## Point defects in crystals that contain silver: maximum shift of a host atom and defect formation energy

Here are the calculated maximum shift of a host atom and defect formation energy of 10 point defects in crystals that contain silver. Method: PBEsol, run in Quantum ESPRESSO 7.5.

```
crystal  crystal structure                                            defect  max. shift of a host atom (Å)  defect formation energy (eV)
CoAgSi4               R-3m                 Ag interstitial, cell of 25 atoms                            1.2                         0.512
VTlAgF6              F-43m                       V vacancy, cell of 35 atoms                            0.8                         7.272
CrAgS2                 R3m  Ag-on-S antisite (6-fold site), cell of 28 atoms                            0.5                         2.685
Ag                     fcc                 Ag interstitial, cell of 28 atoms                            0.4                         5.064
InAgSe2              P-4m2                  F interstitial, cell of 33 atoms                            0.3                        −1.192
AgAuO                 Cmme               Au-on-Ag antisite, cell of 24 atoms                            0.2                         0.409
BaAg5               P6/mmm        Ag vacancy (6-fold site), cell of 35 atoms                            0.2                         0.539
InAg3                P-3m1                      In vacancy, cell of 35 atoms                            0.1                         0.201
MgAg                  R-3m                      Ag vacancy, cell of 31 atoms                            0.1                         0.766
AgW3            Cu3Au type                      Ag vacancy, cell of 31 atoms                            0.0                         4.273
```

Sorted by defect formation energy, the crystals show no clear pattern in maximum shift of a host atom. The Ag interstitial in CoAgSi4 has the largest maximum shift of a host atom, at 1.2 Å. The Ag vacancy in AgW3 has the smallest maximum shift of a host atom, at 0.0 Å.